# A worked example: volume per atom and band gap in crystals that contain oxygen

Each row of the table is one of 7 crystals that contain oxygen, and the columns give the volume per atom and band gap. These values were obtained by calculation with rev-vdW-DF2 in VASP.

\begin{tabular}{lrr}
\hline
crystal & volume per atom (Å³) & band gap (eV) \\
\hline
CsGaO2 (P4/mmm) & 18.168 & 0.00 \\
Cr2TeCl2O (Pmm2) & 22.341 & 0.00 \\
CaCdSnO3 (P4mm) & 16.343 & 0.16 \\
FeO4 (C2/c) & 13.199 & 0.68 \\
RuO4 (P-43n) & 15.282 & 2.35 \\
HfO2 (I4/m) & 14.154 & 3.84 \\
H2SO3 (P1) & 10.855 & 5.24 \\
\hline
\end{tabular}

There is a tendency here, though not a strict law. A larger band gap generally goes with a smaller volume per atom. Not every pair follows this rule. RuO4 has a larger band gap than FeO4 (2.35 eV against 0.68 eV), yet its volume per atom is larger: 15.282 Å³ against 13.199 Å³. For volume per atom, the table runs from 10.855 Å³ for H2SO3 up to 22.341 Å³ for Cr2TeCl2O.